This page collects calculated degree of spin polarisation near the Fermi level and volume per atom for 15 crystals that contain iron. The calculations used PBEsol as implemented in GPAW 26.7.0.

| crystal | degree of spin polarisation (%) | volume per atom (Å³) |
|---|---|---|
| FeRu (R-3m) | 0.22 | 12.168 |
| Nb2FePt3 (R-3m) | 15.74 | 15.453 |
| MnFe2Ni3 (P4/mmm) | 23.58 | 10.724 |
| Zn4Fe3 (C2/m) | 34.19 | 12.289 |
| Fe3Cu3Se4 (Cm) | 34.21 | 16.154 |
| MnFeCoPt (Pmmm) | 44.21 | 11.781 |
| Fe3Ag3Se4 (Cm) | 45.01 | 19.177 |
| Fe2Ni2CuPt3 (Pmmm) | 55.18 | 12.813 |
| FeGe (P6_3/mmc) | 58.84 | 16.976 |
| FeCo (P2/c) | 59.06 | 11.006 |
| MnFeGe2 (P2_1) | 59.69 | 12.589 |
| Fe2ReSi (Heusler) | 63.80 | 11.749 |
| HfFeCoNi (P4mm) | 64.49 | 13.159 |
| Mn2FeCo (Heusler) | 75.68 | 10.941 |
| Fe2BiPO6 (R3m) | 99.00 | 12.089 |

Knowing the volume per atom of a crystal in this table says little about its degree of spin polarisation near the Fermi level. The degree of spin polarisation near the Fermi level is highest for Fe2BiPO6 and lowest for FeRu, with values of 99.00 % and 0.22 %. FeRu and Fe2BiPO6 have nearly the same volume per atom (12.168 Å³ and 12.089 Å³) but clearly different degrees of spin polarisation near the Fermi level (0.22 % and 99.00 %).